# Results for crystals of four elements: mean nearest-neighbour distance and minimum direct gap

The values of mean nearest-neighbour distance and minimum direct gap shown here for 15 crystals of four elements were obtained from calculations with RPBE, run in SIESTA 5.4.2. The mean atomic mass depends only on the formula of a crystal and is therefore not part of the calculated results.

```
crystal	structure	mean nearest-neighbour distance (Å)	minimum direct gap (eV)	mean atomic mass (u)
Y2ScAlN4	P2/m	2.280	0.37	38.22
TaNbCu2O6	R3	1.983	0.75	49.69
VZn4AlO8	P2/m	1.924	0.81	33.39
AlGaInP3	P3m1	2.432	1.04	50.74
Si2GeSnO8	Pmmm	1.868	1.20	31.29
CdPbTeSe	P3m1	2.869	1.34	131.55
Na2TaNbO6	P4/mmm	2.163	1.89	41.58
CaTi2PbO6	P4/mmm	2.129	1.97	43.90
Sr2ZrTiO6	P4/mmm	2.169	2.15	41.03
LaGa2BiO6	R32	2.107	2.35	58.33
Mg2C2S3O3	C2	1.578	2.50	21.68
La2InBiO6	P-6m2	2.301	2.52	69.76
Ba2SrTi3O9	P3m1	2.052	2.79	43.32
Ba2LaNbO6	C2/m	2.218	3.09	60.25
YSc2AlO6	R3	2.030	4.42	30.18
```

Knowing the minimum direct gap of a crystal in this set says little about its mean atomic mass. The minimum direct gap ranges from 0.37 eV for Y2ScAlN4 to 4.42 eV for YSc2AlO6. For Mg2C2S3O3 and La2InBiO6, the minimum direct gap is nearly equal (2.50 eV against 2.52 eV), whereas the mean atomic mass differs markedly (21.68 u against 69.76 u). Averaged over the 12 crystals that contain oxygen, the minimum direct gap is 2.20 eV, while the remaining crystals average 0.92 eV.

The calculations describe the crystals as given, but they cannot show whether each one can be made, and some have so far existed only on paper.